We calculated the mean nearest-neighbour distance, ionisation energy, electron affinity and surface energy of 9 films that contain cadmium with PBEsol, using the unnamed plane-wave code. The results are listed below.

| crystal | crystal structure | film | mean nearest-neighbour distance (Å) | ionisation energy (eV) | electron affinity (eV) | surface energy (J/m²) |
|---|---|---|---|---|---|---|
| Zn2CdSe2S(11-20) | P3m1 | 6.0 Å | 2.3655 | 5.7 | 3.9 | 0.44 |
| Be3CdSeS3(11-20) | R3m | 7.2 Å | 2.1285 | 5.7 | 3.4 | 0.27 |
| Ga4CdBi4S(010) | R3m | 6.6 Å | 2.6222 | 4.4 | 4.2 | 0.38 |
| CdS(10-10) | wurtzite | 14.3 Å | 2.4794 | 5.9 | 4.6 | 0.39 |
| CdSiN2(010) | Pna2_1 | 6.7 Å | 1.8157 | 5.7 | 4.2 | 1.86 |
| Mn3Cd2Te5(11-20) | R3m | 9.0 Å | 2.6832 | 4.6 | 4.5 | 0.32 |
| Cd4HgTe5(100) | I-4 | 15.4 Å | 2.7456 | 5.1 | 4.4 | 0.48 |
| MgZn2Cd2Te5(11-20) | R3m | 4.5 Å | 2.6308 | 5.5 | 3.2 | 0.25 |
| Cd4PbS5(010) | C2/m | 3.9 Å | 2.4799 | 5.5 | 3.7 | 0.40 |

The mean nearest-neighbour distance is largest for Cd4HgTe5(100), at 2.7456 Å, and smallest for CdSiN2(010), at 1.8157 Å. The mean nearest-neighbour distance and the ionisation energy tend to move in opposite directions: a larger mean nearest-neighbour distance usually comes with a lower ionisation energy.

CdS(10-10) and Be3CdSeS3(11-20) run counter to this tendency. The mean nearest-neighbour distance of CdS(10-10) (2.4794 Å) exceeds that of Be3CdSeS3(11-20) (2.1285 Å), whereas the ionisation energy of CdS(10-10) (5.9 eV) is higher than that of Be3CdSeS3(11-20) (5.7 eV). Similar mean nearest-neighbour distances do not guarantee similar ionisation energies: Ga4CdBi4S(010) has 2.6222 Å and 4.4 eV, MgZn2Cd2Te5(11-20) has 2.6308 Å and 5.5 eV.